Here we compare 15 films that contain indium by their ionisation energy and electron affinity. Every value comes from a rev-vdW-DF2 calculation in CP2K. The structures come from an earlier relaxation with PBE.

| crystal | crystal structure | film | ionisation energy (eV) | electron affinity (eV) |
|---|---|---|---|---|
| ScInS3(10-10) | P6_3/mmc | 7.2 Å | 6.3 | 5.34 |
| Ga2InN3(010) | Imm2 | 20.0 Å | 6.1 | 5.41 |
| Al2InP3(100) | Cmc2_1 | 6.0 Å | 5.9 | 4.55 |
| AlInAsP(11-20) | P3m1 | 6.2 Å | 5.5 | 4.64 |
| AlIn2AsP2(010) | Imm2 | 12.4 Å | 5.3 | 4.22 |
| InAuTeSe(11-20) | R3m | 9.1 Å | 5.3 | 4.66 |
| InBP2(11-20) | R3m | 7.4 Å | 5.2 | 4.55 |
| Ga4InAs2P3(11-20) | R3m | 8.0 Å | 5.2 | 3.99 |
| In5As3P2(11-20) | R3m | 6.5 Å | 5.2 | 4.60 |
| ScAl2InN4(11-20) | R-3m | 6.2 Å | 4.8 | 4.64 |
| InTe(101) | I4/mcm | 5.5 Å | 4.7 | 4.37 |
| Al2In3Sb3As2(100) | Imm2 | 6.7 Å | 4.7 | 4.60 |
| AlInBi2(11-20) | R-3m | 4.3 Å | 4.5 | 4.37 |
| Sc4InN5(010) | Immm | 4.6 Å | 4.2 | 3.09 |
| SrIn2P2(11-20) | P6_3/mmc | 8.3 Å | 3.8 | 3.50 |

- The largest electron affinity belongs to Ga2InN3(010) (5.41 eV) and the smallest to Sc4InN5(010) (3.09 eV).
- Where the electron affinity is larger, the ionisation energy tends to be higher too.
- The trend does not hold for Al2In3Sb3As2(100) and AlIn2AsP2(010). The electron affinity of Al2In3Sb3As2(100) (4.60 eV) exceeds that of AlIn2AsP2(010) (4.22 eV), while the ionisation energy of Al2In3Sb3As2(100) (4.7 eV) is lower than the 5.3 eV of AlIn2AsP2(010).